**Worked example: change in volume per atom and distance to the site's neighbours of point defects in crystals that contain carbon**

All the values in the table below come from calculations, not measurements: SevenNet-l3i5 in SevenNet 0.13.0 was used to work out the change in volume per atom and distance to the site's neighbours of 9 point defects in crystals that contain carbon.

<table>
<tr><th>crystal</th><th>crystal structure</th><th>defect</th><th>change in volume (%)</th><th>mean distance to neighbours (Å)</th></tr>
<tr><td>ZrHf2C3</td><td>P-3m1</td><td>W-doped, cell of 24 atoms</td><td>−1.91</td><td>2.2607</td></tr>
<tr><td>Si14GeC</td><td>P-42m</td><td>P-doped, cell of 32 atoms</td><td>−0.15</td><td>1.8713</td></tr>
<tr><td>Mg2C3</td><td>Pnnm</td><td>Ba-doped, cell of 30 atoms</td><td>5.42</td><td>2.7212</td></tr>
<tr><td>Hf2TiC3</td><td>P2/m</td><td>25% Sc</td><td>−0.05</td><td>2.3570</td></tr>
<tr><td>GeC</td><td>rock salt</td><td>N-doped, cell of 32 atoms</td><td>−0.22</td><td>2.2126</td></tr>
<tr><td>Si10GeC</td><td>Cm</td><td>B-doped, cell of 36 atoms</td><td>−2.89</td><td>2.0634</td></tr>
<tr><td>TaW2C</td><td>R-3m</td><td>Al-doped, cell of 28 atoms</td><td>−0.80</td><td>2.9259</td></tr>
<tr><td>VSi5C6</td><td>P-4m2</td><td>10% Sb</td><td>4.08</td><td>2.1119</td></tr>
<tr><td>TaNbC</td><td>P3m1</td><td>8.33% Sc</td><td>0.64</td><td>2.2522</td></tr>
</table>

There is no clear link between the change in volume per atom and the distance to the site's neighbours among these crystals. The distance to the site's neighbours ranges from 1.8713 Å for P-doped Si14GeC up to 2.9259 Å for Al-doped TaW2C.